Listed below are 11 crystals of space group I4/mmm. Their mean nearest-neighbour distance, density and density of states near the Fermi level were calculated in GPAW with PBEsol. Mean atomic mass follows from the formula, not from the calculations.

```
crystal   mean nearest-neighbour distance (Å)  density (g/cm³)  mean atomic mass (u)  DOS within 0.2 eV of the Fermi level (states/eV per atom)
AgPb3                                    3.34           11.444                 182.4                                                      0.419
AlPt2                                    2.59           15.958                 139.0                                                      0.372
TiTa2N3                                  2.13           12.310                  75.3                                                      0.426
Ag2PtH4                                  1.85            9.411                  59.3                                                      0.050
Hf4N3                                    2.21           13.726                 108.0                                                      0.429
Nb3Au2                                   2.82           12.915                 134.5                                                      0.681
BaIr2B2                                  2.38           10.414                 108.7                                                      0.254
NbW2                                     2.74           15.735                 153.5                                                      0.392
CaPd2Si2                                 2.57            5.986                  61.8                                                      0.513
TaAs2                                    2.76           11.203                 110.3                                                      0.436
ZnCu2                                    2.54            8.830                  64.2                                                      0.296
```

AgPb3 tops the table in mean nearest-neighbour distance with 3.34 Å, and Ag2PtH4 comes last with 1.85 Å. Mostly, a crystal with a higher mean atomic mass also has a larger mean nearest-neighbour distance.

Hf4N3 and CaPd2Si2 go against this. Hf4N3 has the higher mean atomic mass (108.0 u against 61.8 u) but a smaller mean nearest-neighbour distance (2.21 Å against 2.57 Å). The same holds for AlPt2 against TaAs2, where the mean atomic mass is higher for AlPt2 (139.0 u against 110.3 u) while the mean nearest-neighbour distance is smaller (2.59 Å against 2.76 Å).